For 12 crystals that contain platinum, the table gives Fermi velocities. The values come from HSE06 calculations that I run in the unnamed code. Before these calculations, r2SCAN serves to relax the crystal structures. The mean atomic mass is not a calculated result. It follows from the formula alone.

```
crystal             mean Fermi velocity (×10⁵ m/s)  mean atomic mass (u)
Pt2Sn (I4/mmm)                                12.4                169.62
Ag3Pt (Cu3Au type)                            10.4                129.67
Zn3Pt (P-6m2)                                  8.6                 97.81
ScInPdPt (F-43m)                               8.4                115.32
Sc2PtIr (P4/mmm)                               7.7                119.30
NbPtRu2 (P4/mmm)                               6.6                122.53
PtIrWMo (Pmmm)                                 6.3                166.77
PtIr (R-3m)                                    6.1                193.65
TiAl2Pt (P4/mmm)                               5.0                 74.23
InPt3 (Cu3Au type)                             4.9                175.01
TaPt3 (Cu3Au type)                             3.2                191.55
TiAlCuPt (F-43m)                               2.8                 83.37
```

The Fermi velocity is highest for Pt2Sn, at 12.4 ×10⁵ m/s, and lowest for TiAlCuPt, at 2.8 ×10⁵ m/s. Here the mean atomic mass and the Fermi velocity seem unrelated, at least in any way the table makes clear.